I ran optB88-vdW calculations in SIESTA for 6 crystals of space group Fm-3m, and the table gives the resulting effective electron mass and band gap. Before these calculations, the structures were relaxed with a different method, PBEsol.

| crystal | electron mass (mₑ) | band gap (eV) |
|---|---|---|
| ZrSn2PbO6 | 0.268 | 1.86 |
| CaTi2GeO6 | 0.566 | 2.00 |
| CsLiTa2O6 | 0.398 | 2.04 |
| Ba2ZrPbO6 | 0.365 | 2.22 |
| Sr2ZrPbO6 | 0.375 | 2.63 |
| Ca2ZrPbO6 | 0.382 | 2.88 |

At the upper end of the band gap values is Ca2ZrPbO6 with 2.88 eV. At the lower end is ZrSn2PbO6 with 1.86 eV. The band gap and the effective electron mass vary largely independently of each other in these data. For Ca2ZrPbO6 2.88 eV, Sr2ZrPbO6 2.63 eV, Ba2ZrPbO6 2.22 eV, with one element exchanged down the periodic table, the band gap decreases monotonically.

Calculations of this kind do not establish whether all of these crystals can actually be made, and some of them exist only on paper.